In the following table, 14 niobium-doped crystals that contain oxygen are compared by their maximum gap near the Fermi level and substitution energy, as calculated with PBE in GPAW 26.7.0.

```json
[
  {"crystal": "W3MoO12", "crystal structure": "P4", "defect": "Nb-doped, cell of 32 atoms", "max. gap near the Fermi level (eV)": 0.220, "substitution energy (eV)": 0.052},
  {"crystal": "WMoO6", "crystal structure": "P4mm", "defect": "Nb-doped, cell of 32 atoms", "max. gap near the Fermi level (eV)": 0.465, "substitution energy (eV)": -0.113},
  {"crystal": "WO3", "crystal structure": "Im-3", "defect": "Nb-doped, cell of 32 atoms", "max. gap near the Fermi level (eV)": 0.510, "substitution energy (eV)": -0.082},
  {"crystal": "BaTiFe2O6", "crystal structure": "R3", "defect": "Nb-doped, cell of 40 atoms", "max. gap near the Fermi level (eV)": 0.841, "substitution energy (eV)": 0.392},
  {"crystal": "TiGe2SnO6", "crystal structure": "R3m", "defect": "Nb-doped, cell of 40 atoms", "max. gap near the Fermi level (eV)": 1.339, "substitution energy (eV)": 1.188},
  {"crystal": "WTeO6", "crystal structure": "R-3", "defect": "Nb-doped, +1% biaxial strain in the (0001) plane, cell of 32 atoms", "max. gap near the Fermi level (eV)": 1.630, "substitution energy (eV)": -0.019},
  {"crystal": "TaNO", "crystal structure": "P2_1/c", "defect": "Nb-doped, cell of 24 atoms", "max. gap near the Fermi level (eV)": 1.855, "substitution energy (eV)": 0.398},
  {"crystal": "Ta2O5", "crystal structure": "Cmmm", "defect": "Nb-doped, cell of 28 atoms", "max. gap near the Fermi level (eV)": 2.043, "substitution energy (eV)": 0.476},
  {"crystal": "HfTi3O8", "crystal structure": "Cmmm", "defect": "Nb-doped, cell of 24 atoms", "max. gap near the Fermi level (eV)": 2.044, "substitution energy (eV)": 1.219},
  {"crystal": "ZrHfTi2O8", "crystal structure": "Imm2", "defect": "Nb-doped, cell of 36 atoms", "max. gap near the Fermi level (eV)": 2.408, "substitution energy (eV)": 1.327},
  {"crystal": "Ba2MgWO6", "crystal structure": "Fm-3m", "defect": "Nb-doped, cell of 40 atoms", "max. gap near the Fermi level (eV)": 2.863, "substitution energy (eV)": 0.438},
  {"crystal": "ZrO2", "crystal structure": "P4_2/nmc", "defect": "Nb-doped, cell of 24 atoms", "max. gap near the Fermi level (eV)": 3.314, "substitution energy (eV)": 3.311},
  {"crystal": "Zr3HfO8", "crystal structure": "Amm2", "defect": "Nb-doped, cell of 24 atoms", "max. gap near the Fermi level (eV)": 3.352, "substitution energy (eV)": 3.316},
  {"crystal": "CaWO4", "crystal structure": "I4_1/a", "defect": "Nb-doped, cell of 24 atoms", "max. gap near the Fermi level (eV)": 3.776, "substitution energy (eV)": 0.897}
]
```

There is a general tendency for the substitution energy to be higher when the maximum gap near the Fermi level is larger. Compared with Nb-doped TiGe2SnO6, Nb-doped Ba2MgWO6 has a larger maximum gap near the Fermi level (2.863 eV versus 1.339 eV) but a lower substitution energy (0.438 eV versus 1.188 eV), contrary to the general pattern.

For the neutral defects listed, energies refer to exchange of atoms with the pure elements.